# Values of distance to the site's neighbours, maximum atomic spin moment, change in volume per atom and density of states near the Fermi level calculated for silver-doped crystals

For 9 silver-doped crystals, the distance to the site's neighbours, maximum atomic spin moment, change in volume per atom and density of states near the Fermi level were calculated with PBE. The calculations were performed with the unnamed code, and the results are collected in the table.

```
crystal	crystal structure	defect	mean distance to neighbours (Å)	max. spin moment of an atom (μB)	change in volume (%)	DOS within 0.4 eV of the Fermi level (states/eV per atom)
CoRh	R-3m	Ag-doped, cell of 32 atoms	2.6797	1.964	0.860	1.363
FeNi4	I4/m	Ag-doped, cell of 30 atoms	2.5923	2.829	2.106	1.142
FeNi6Pt	P4/mmm	Ag-doped, cell of 32 atoms	2.6112	2.894	0.341	1.136
CoSi	CsCl type	Ag-doped, cell of 32 atoms	2.5566	0.669	3.190	0.644
Al2CoNi	Heusler	Ag-doped, cell of 32 atoms	2.6081	0.586	2.310	0.541
GeFe2O4	spinel	Ag-doped, cell of 28 atoms	2.1901	3.537	3.858	0.535
Al2CoPt	P4/mmm	Ag-doped, cell of 32 atoms	2.8199	0.836	0.540	0.379
MnAu2	I4/mmm	Ag-doped, cell of 27 atoms	2.8497	3.882	-0.015	0.355
Sr2HfRuO6	C2/m	Ag-doped, cell of 40 atoms	2.9078	1.187	-0.696	0.263
```

A systematic dependence of the change in volume per atom on the maximum atomic spin moment cannot be identified from these data. The largest maximum atomic spin moment in the table is found for Ag-doped MnAu2, at 3.882 μB, and the smallest for Ag-doped Al2CoNi, at 0.586 μB. When the crystals are divided according to whether they contain cobalt, the mean maximum atomic spin moment is 1.014 μB for the 4 that do and 2.866 μB for those that do not.